Crystals that contain silicon: calculated volume per atom and effective electron mass

We computed the volume per atom and effective electron mass of 11 crystals that contain silicon with r2SCAN in VASP. The values are listed below.

```json
[
  {"crystal": "ZnSiSbAs (C2)", "volume per atom (Å³)": 24.4, "electron mass (mₑ)": 0.1},
  {"crystal": "SiO2 (P4_2/mnm)", "volume per atom (Å³)": 7.8, "electron mass (mₑ)": 0.4},
  {"crystal": "Si3SnO8 (C2/m)", "volume per atom (Å³)": 8.8, "electron mass (mₑ)": 0.4},
  {"crystal": "La6Ag2SiGeS14 (P3)", "volume per atom (Å³)": 23.2, "electron mass (mₑ)": 1.0},
  {"crystal": "Li4SiGeS6 (P1)", "volume per atom (Å³)": 19.8, "electron mass (mₑ)": 1.3},
  {"crystal": "Na2Si2O5 (Ccc2)", "volume per atom (Å³)": 13.7, "electron mass (mₑ)": 0.5},
  {"crystal": "Si3CO8 (Fmm2)", "volume per atom (Å³)": 15.4, "electron mass (mₑ)": 0.6},
  {"crystal": "ZnSiSbAs (I2_12_12_1)", "volume per atom (Å³)": 24.4, "electron mass (mₑ)": 0.1},
  {"crystal": "Si4GeSn2PbO16 (Cm)", "volume per atom (Å³)": 9.7, "electron mass (mₑ)": 0.4},
  {"crystal": "ZrSi3O8 (Fmm2)", "volume per atom (Å³)": 20.5, "electron mass (mₑ)": 0.7},
  {"crystal": "Mg2SiSnO6 (Cm)", "volume per atom (Å³)": 11.6, "electron mass (mₑ)": 0.5}
]
```

The 7 crystals that contain oxygen have a mean volume per atom of 12.5 Å³, compared with 22.9 Å³ for the remaining crystals. The effective electron mass does not follow the volume per atom in any obvious way here.

It should be kept in mind that such calculations cannot tell whether every one of these crystals can actually be made. Some are known only on paper.